Mean nearest-neighbour distance, product of resistivity and mean free path and Drude plasma energy of crystals of two elements

Here we look at 9 crystals of two elements. For each one, optB86b-vdW calculations in VASP 6.6.1 gave the mean nearest-neighbour distance, product of resistivity and mean free path and Drude plasma energy shown in the table.

```
crystal	structure	mean nearest-neighbour distance (Å)	resistivity × mean free path (×10⁻¹⁶ Ω m²)	Drude plasma energy (eV)
AlCo	CsCl type	2.46	17.1	4.0
CaPd	CsCl type	3.02	17.0	4.6
ScAg	CsCl type	2.95	10.6	4.9
ZnNi	P4/mmm	2.50	9.8	6.3
InPd	CsCl type	2.84	8.8	7.6
AgPt	P4/mmm	2.77	8.6	6.8
AlNi	CsCl type	2.49	7.3	7.2
TaB2	P6/mmm	2.00	5.8	9.0
NbIr	P4/mmm	2.80	5.8	7.8
```

There is a clear tendency in the table. Crystals whose Drude plasma energy is higher usually have a product of resistivity and mean free path that is smaller. One pair that goes against it is InPd (Drude plasma energy 7.6 eV, product of resistivity and mean free path 8.8 ×10⁻¹⁶ Ω m²) and AgPt (Drude plasma energy 6.8 eV, product of resistivity and mean free path 8.6 ×10⁻¹⁶ Ω m²). InPd has the higher Drude plasma energy, yet its product of resistivity and mean free path is larger. Start with the extremes: the Drude plasma energy is highest for TaB2, at 9.0 eV, and lowest for AlCo, at 4.0 eV.